Calculated formation energy and net spin moment per atom of crystals of space group P2/m

For 11 crystals of space group P2/m, the formation energy and net spin moment per atom were computed with PBE+U using VASP, and the results are given in the table.

| crystal | formation energy (eV/atom) | net moment per atom (μB) |
|---|---|---|
| Gd5In2Bi6 | -0.56 | 2.254 |
| GdNiGe3 | -0.57 | 0.000 |
| EuGa2As2 | -0.65 | 1.400 |
| GdPdSi3 | -0.63 | 0.000 |
| Mn4PdO5 | -1.55 | 0.001 |
| GdNiSi2Ge | -0.62 | 0.000 |
| Na4Cr3NiO8 | -2.04 | 0.625 |
| Co11CuO16 | -1.34 | 0.070 |
| Na3TiFe3O8 | -2.15 | 0.333 |
| MnCu3RhO5 | -1.10 | 0.298 |
| GdNiSi3 | -0.67 | 0.000 |

No clear relation between the net spin moment per atom and the formation energy is apparent in this table.